**Calculated ionisation energy, band gap and electron affinity of single layers**

We calculated the ionisation energy, band gap and electron affinity of 11 single layers with HSE06@PBE, using GPAW, and collect the results here. All calculations start from structures relaxed with r2SCAN+rVV10.

```
crystal    ionisation energy (eV)  band gap (eV)  electron affinity (eV)
BN                           6.62           5.64                   0.982
TlF                          6.56           4.45                   2.110
CdH2O2                       5.72           3.89                   1.825
SiC                          5.50           3.38                   2.120
SnPS3                        6.18           2.34                   3.834
MoSe2                        5.41           1.94                   3.474
PbPTe3                       5.38           1.58                   3.799
MoTe4Br                      5.34           1.56                   3.785
WTe2                         4.76           1.47                   3.289
Ge2Sb2Se5                    5.39           0.89                   4.501
ZrI2                         4.19           0.86                   3.333
```

In general, crystals with a larger electron affinity have a smaller band gap, although the relation is only approximate. Compare SnPS3 and WTe2. The electron affinity is larger for SnPS3 (3.834 eV against 3.289 eV), but the band gap of SnPS3 is larger (2.34 eV against 1.47 eV), contrary to the trend. Of all the crystals listed, Ge2Sb2Se5 has the largest electron affinity (4.501 eV) and BN the smallest (0.982 eV).